In what follows, 14 crystals of space group P4/mmm that contain chlorine are compared by their elastic constant C13, mean nearest-neighbour distance and elastic constant C11, all calculated with PET-OMAD-S in UPET 0.3.1.

```
crystal       C13 (GPa)  mean nearest-neighbour distance (Å)  C11 (GPa)
Cs2SnPbBrCl5          8                                3.012       38.3
Na5ICl4               4                                2.913       30.4
CsSn2PCl6            12                                2.877       62.6
Cs2InTlCl6           12                                2.861       45.9
KSn2PCl6             11                                2.852       62.3
Cs2CdSnCl6           13                                2.842       58.2
Ca6AsPCl6            14                                2.813      102.2
Mg2CdPI2Cl           30                                2.808       99.8
Cs2GaTlCl6           16                                2.787       47.4
Cs2InAuCl6           17                                2.736       67.5
Mg2CdSbCl3           31                                2.716       88.2
Mg2CdAsCl3           34                                2.624       96.9
Au4BN2Cl             98                                1.993      133.3
Ag4BN2Cl             66                                1.990      113.2
```

In general, a higher elastic constant C13 goes with a smaller mean nearest-neighbour distance, though not in every case. An exception appears with CsSn2PCl6 and KSn2PCl6. Although CsSn2PCl6 has the higher elastic constant C13 (12 GPa against 11 GPa), its mean nearest-neighbour distance of 2.877 Å is larger than the 2.852 Å of KSn2PCl6. The mean nearest-neighbour distance ranges from 1.990 Å for Ag4BN2Cl to 3.012 Å for Cs2SnPbBrCl5.